Table of maximum gap near the Fermi level and substitution energy for vanadium-doped crystals

The following values of maximum gap near the Fermi level and substitution energy were obtained from PBEsol calculations in VASP for 10 vanadium-doped crystals.

| crystal | crystal structure | defect | max. gap near the Fermi level (eV) | substitution energy (eV) |
|---|---|---|---|---|
| MnMoO4 | P2/c | V-doped, cell of 24 atoms | 0.47 | -1.1 |
| SrLiTiH6 | F-43m | V-doped, cell of 36 atoms | 1.24 | 0.3 |
| WSe2 | – | V-doped, sheet, cell of 36 atoms | 1.54 | -0.2 |
| SrSO3 | P2_1/m | V-doped, cell of 30 atoms | 1.77 | -1.0 |
| CaMo2PbO8 | I-4 | V-doped, cell of 24 atoms | 2.16 | 0.5 |
| Nb2O5 | C2/c | V-doped, cell of 28 atoms | 2.22 | 1.7 |
| ZrTi3O8 | Pm | V-doped, cell of 24 atoms | 2.67 | 2.4 |
| La2O3 | P-3m1 | V-doped, cell of 45 atoms | 2.76 | 4.2 |
| TiSi2O6 | C2 | V-doped, cell of 36 atoms | 3.16 | 2.8 |
| BPO4 | I-4 | V-doped, cell of 30 atoms | 3.41 | 0.2 |

The substitution energy ranges from -1.1 eV for V-doped MnMoO4 to 4.2 eV for V-doped La2O3. The table shows a tendency for the maximum gap near the Fermi level to be larger in crystals whose substitution energy is higher. One exception concerns V-doped Nb2O5 and V-doped BPO4. The substitution energy is higher for V-doped Nb2O5 (1.7 eV) than for V-doped BPO4 (0.2 eV), while the maximum gap near the Fermi level of V-doped Nb2O5, at 2.22 eV, is smaller than that of V-doped BPO4, at 3.41 eV.

Each defect is taken to be neutral, and its energy is referred to the pure elements as the source and sink of atoms.